### Crystals that contain oxygen: band gaps

Values of band gaps for 10 crystals that contain oxygen are given below. They were calculated with VASP at the r2SCAN+rVV10 level. All structures had first been relaxed using PBEsol. Mean atomic masses are given from the formula and are not calculation results.

| crystal | mean atomic mass (u) | band gap (eV) |
|---|---|---|
| GeO2 (P6_222) | 34.88 | 3.91 |
| Sr2RuSnO6 (P4/mmm) | 49.10 | 0.00 |
| BaSrZr2O6 (P4/mmm) | 50.34 | 3.81 |
| La2ZnSiO6 (P4/mmm) | 46.73 | 1.04 |
| SnO2 (Pbcn) | 50.24 | 1.89 |
| NaO (P4_2/mmc) | 19.49 | 0.00 |
| HfWO5 (Pmn2_1) | 63.19 | 1.12 |
| TiSi2O6 (P-3m1) | 22.23 | 1.20 |
| SrCaCd2O4 (P4/mmm) | 52.06 | 0.00 |
| Sr2RhO4 (I4/mmm) | 48.88 | 0.00 |

BaSrZr2O6 and SnO2 are close in mean atomic mass (50.34 u, 50.24 u) but not in band gap (3.81 eV, 1.89 eV). In this table the mean atomic mass and the band gap show no clear relation.